## Table of crystals that contain silicon with elastic constant C12 and estimated Vickers hardness

The table lists the elastic constant C12 and estimated Vickers hardness of 14 crystals that contain silicon. All values were calculated with PET-OMAD-S in UPET.

```
crystal        structure  C12 (GPa)  estimated Vickers hardness (GPa)
SiSn               P-6m2      43.27                              4.48
Si5Ge4Sn             R3m      46.59                              5.58
Si7Ge8Sn           P-4m2      29.69                              6.16
Si3Ge5             P-43m      50.40                              6.73
SiGe         zinc blende      54.38                              6.99
Si7Ge3               R3m      50.79                              7.03
Si3Ge                R3m      50.87                              7.25
Si9C                 R3m      58.98                              8.02
Si4Ge3Sn2C3         P3m1      65.02                              8.29
Si3Ge3N8              P3     126.37                             16.13
Si5GeSnC5             R3     100.09                             17.29
Si3SnC4              R3m      90.99                             20.51
Si7GeC8              R3m     110.75                             25.57
SiC          zinc blende     134.75                             26.00
```

Crystals with a higher estimated Vickers hardness mostly have a higher elastic constant C12 as well. The tendency does not hold for Si3SnC4 and Si3Ge3N8. The estimated Vickers hardness of Si3SnC4 is 20.51 GPa, that of Si3Ge3N8 is 16.13 GPa. The elastic constant C12 of Si3SnC4 is 90.99 GPa, that of Si3Ge3N8 is 126.37 GPa, so it is lower for Si3SnC4. The highest elastic constant C12 in the table belongs to SiC, at 134.75 GPa. The lowest belongs to Si7Ge8Sn, at 29.69 GPa.